# Table of change in volume per atom and distance to the site's neighbours for point defects in crystals that contain silicon

Listed below are 17 point defects in crystals that contain silicon with their change in volume per atom and distance to the site's neighbours. All values were computed with PBEsol using the unnamed code.

| crystal | crystal structure | defect | change in volume (%) | mean distance to neighbours (Å) |
|---|---|---|---|---|
| Co3NiSi8 | C2/m | Ga-doped, cell of 36 atoms | 0.678 | 2.376 |
| Si9Ge | Cm | 3.7% B | -3.157 | 2.053 |
| TiTaSi2Ge2 | C2 | Nb-doped, cell of 36 atoms | 0.049 | 2.882 |
| SrCu2SiS4 | I-42m | Sb-doped, cell of 32 atoms | 3.560 | 2.489 |
| Ge2SiN4 | Pm | 12.5% O | 3.391 | 1.997 |
| ZnSiO3 | R-3 | Ag-doped, cell of 40 atoms | 1.961 | 2.125 |
| Si7Ge2SnC6 | Pm | 14.3% Fe | -1.883 | 1.930 |
| ThIrSi3 | I4mm | 6.67% Ga, −2% biaxial strain in the (001) plane | 0.516 | 2.555 |
| SiB3 | Imma | Zn-doped, cell of 64 atoms | 1.565 | 2.071 |
| Si2Ge3Pb | Imm2 | 16.7% As | 0.518 | 2.586 |
| MgCu2SiS4 | Pmn2_1 | Cl-doped, cell of 32 atoms | 1.599 | 2.492 |
| CdSiP2 | I-42d | Ti-doped, cell of 40 atoms | -0.461 | 2.443 |
| Nb3Si | Pm-3n | As-doped, cell of 32 atoms | 0.209 | 2.847 |
| TiSiGe | Fdd2 | Zn-doped, cell of 36 atoms | 0.592 | 2.722 |
| PtSi | Pnma | Bi-doped, cell of 32 atoms | 4.341 | 2.891 |
| Si4Ge3 | R3m | 12.5% P | -1.125 | 2.322 |
| Si | Cmcm | 2.78% Be | -1.450 | 2.244 |

Extremes of change in volume per atom: maximum 4.341 % (Bi-doped PtSi), minimum -3.157 % (Si9Ge with 3.7% B). Within this set, the distance to the site's neighbours gives no useful indication of the change in volume per atom.